Copper interstitials: maximum gap near the Fermi level and defect formation energy

The table lists the maximum gap near the Fermi level and defect formation energy of 16 copper interstitials, calculated with PBE in VASP.

```
crystal     crystal structure                                                                      defect  max. gap near the Fermi level (eV)  defect formation energy (eV)
GaIn3P4                 P-4m2  Cu interstitial, +1.6% biaxial strain in the (001) plane, cell of 33 atoms                                0.34                         1.414
GaAlAs2                  C222                                           Cu interstitial, cell of 25 atoms                                0.40                         1.666
Al2SbP                  P-4m2                                           Cu interstitial, cell of 33 atoms                                0.41                         1.500
CuAuO                    Cmme                                           Cu interstitial, cell of 25 atoms                                0.43                         1.475
ZnO                  wurtzite                                           Cu interstitial, cell of 37 atoms                                0.70                         3.292
Al2GaAs2P                P3m1                                           Cu interstitial, cell of 25 atoms                                0.79                         1.867
Al5GaAs6                 Pmm2                                           Cu interstitial, cell of 25 atoms                                0.92                         1.822
SiGeN2O                    Cm                                           Cu interstitial, cell of 31 atoms                                1.47                         3.001
HfZn2SnO6                  R3                                           Cu interstitial, cell of 41 atoms                                1.51                         3.835
Zn2SiO4                 I-42d                                           Cu interstitial, cell of 29 atoms                                1.52                         3.877
Ba2Ta2O7                 Imma                                           Cu interstitial, cell of 45 atoms                                1.57                         3.522
ZnS               zinc blende                                           Cu interstitial, cell of 33 atoms                                1.72                         2.916
KTlI2                  P4/mmm                                           Cu interstitial, cell of 33 atoms                                1.93                         2.079
Al5InN6                    Cm                                           Cu interstitial, cell of 37 atoms                                1.93                         5.771
Li16Nb2N8O                R-3                                           Cu interstitial, cell of 28 atoms                                2.20                         3.883
Si3Ge3N8                  P-6                                           Cu interstitial, cell of 29 atoms                                2.22                         3.770
```

The table shows a tendency for the maximum gap near the Fermi level to increase with the defect formation energy. The Cu interstitial in HfZn2SnO6 breaks the pattern relative to the Cu interstitial in KTlI2. Its defect formation energy is higher (3.835 eV against 2.079 eV), and still its maximum gap near the Fermi level is smaller (1.51 eV against 1.93 eV). The Cu interstitial in Si3Ge3N8 has the largest maximum gap near the Fermi level in the table, 2.22 eV, and the Cu interstitial in GaIn3P4 the smallest, 0.34 eV.